We calculated the band gap and mean nearest-neighbour distance of 8 crystals that contain zinc with r2SCAN, using the unnamed plane-wave code, and the results are listed below. Unlike the other columns, the mean atomic mass is taken from the formula and not from the calculations.

```
crystal         structure  band gap (eV)  mean atomic mass (u)  mean nearest-neighbour distance (Å)
CaZnF4             P4/mmm           5.08                    30                               2.2273
ZnAs2              I4_122           0.71                    72                               2.4728
Zn3In3AsP2Te3          Cm           0.82                    88                               2.4859
Li2ZnGeTe2Se2          P1           1.70                    71                               2.4881
ZrZnNi4             F-43m           0.00                    65                               2.4973
ZnHg3Te2S2             Cm           0.00                   123                               2.5476
MgZnCd6Hg2Se10         P1           0.84                    98                               2.5911
ZnCd5Te6             P3m1           1.14                   116                               2.7899
```

The mean nearest-neighbour distance ranges from 2.2273 Å for CaZnF4 up to 2.7899 Å for ZnCd5Te6. On the whole, a higher mean atomic mass goes with a larger mean nearest-neighbour distance in this table. Expect some exceptions. Compare ZnAs2 with ZrZnNi4: ZnAs2 has a higher mean atomic mass (72 u versus 65 u), and still its mean nearest-neighbour distance of 2.4728 Å is smaller than the 2.4973 Å of ZrZnNi4.